## Nitrogen-doped crystals: distance to the site's neighbours and change in volume per atom

This entry collects distance to the site's neighbours and change in volume per atom for 12 nitrogen-doped crystals. None of the values is measured: I calculated all of them in UPET with PET-OMat-S.

```
crystal,crystal structure,defect,mean distance to neighbours (Å),change in volume (%)
MgSiO3,C2/m,"N-doped, cell of 30 atoms",1.6812,0.535
Ba2ZrTiO6,P4mm,"N-doped, cell of 40 atoms",1.8166,0.312
MoSiC2,R3m,"N-doped, cell of 28 atoms",1.8291,-1.016
GeO2,P4_2/mnm,"N-doped, −2% biaxial strain in the (001) plane, cell of 24 atoms",1.9154,0.468
TiO2,I4_1/amd,"N-doped, cell of 30 atoms",1.9177,0.397
NaNbO3,R3c,"N-doped, cell of 30 atoms",1.9191,0.656
Na2Cu2TeO6,C2/m,"N-doped, cell of 44 atoms",1.9405,0.281
ZnO,P4_2/mnm,"N-doped, +3% biaxial strain in the (001) plane, cell of 32 atoms",1.9588,0.331
Ba3TiTa2O9,P-3m1,"N-doped, cell of 45 atoms",1.9973,-0.032
MgO,rock salt,"N-doped, cell of 32 atoms",2.1226,1.434
TaCrMoC3,P3m1,"N-doped, +1% biaxial strain in the (0001) plane, cell of 24 atoms",2.2471,1.303
Cd2SO,Cmmm,"N-doped, +0.5% biaxial strain in the (110) plane, cell of 32 atoms",2.3629,-1.764
```

Between change in volume per atom and distance to the site's neighbours there is no evident link in these data. Of the crystals listed, N-doped Cd2SO has the largest distance to the site's neighbours, 2.3629 Å, and N-doped MgSiO3 the smallest, 1.6812 Å.